**Band gaps of crystals of space group P4/mmm that contain oxygen**

Below, the band gaps of 6 crystals of space group P4/mmm that contain oxygen are shown. These values were obtained from GLLB-SC calculations in GPAW. The crystal structures were relaxed beforehand with LDA. This is a different method. The mean atomic mass is fixed by the formula. It is not obtained from the calculations.

```
crystal,mean atomic mass (u),band gap (eV)
MgZnO2,30,3.481
BaCaTi2O6,37,3.986
Sr2NbAlO6,39,2.215
Ba2TiSnO6,54,3.990
BaZr2PbO6,62,6.176
ZrHf2Pb3O9,81,4.637
```

Of all entries, the band gap of BaZr2PbO6 is largest (6.176 eV). That of Sr2NbAlO6 is smallest (2.215 eV). In most cases, a higher mean atomic mass goes with a larger band gap. Exceptions may occur. Against this tendency, the band gap of Sr2NbAlO6 (2.215 eV) is smaller than that of MgZnO2 (3.481 eV), although Sr2NbAlO6 has a higher mean atomic mass (39 u against 30 u).